Crystals of three elements and their calculated effective hole mass and density

We take 13 crystals of three elements and compare their effective hole mass and density, calculated with vdW-DF-C09 using SIESTA 5.4.2.

```
crystal                    hole mass (mₑ)  density (g/cm³)
ScGaO3 (R3c)                          2.0              5.0
CdTiO3 (I4/mcm)                       1.7              6.3
Ta3VS10 (Pm)                          1.3              4.2
Cs2ClF (P4/mbm)                       1.2              4.5
Cs2BrF (P4/mbm)                       1.0              4.7
Cs2IF (P4/mbm)                        0.7              4.6
Ca2SO (P4/mmm)                        0.7              2.9
GeSnN2 (Ima2)                         0.5              6.4
LiBiSe2 (R-3m)                        0.5              6.5
PbTiO3 (cubic perovskite)             0.4              8.2
Al7As3P4 (R3m)                        0.4              2.9
GaBP2 (P3m1)                          0.3              3.7
CaGe4S5 (I4/mmm)                      0.1              4.0
```

Plot density against effective hole mass for this set and you get a scatter without an obvious trend.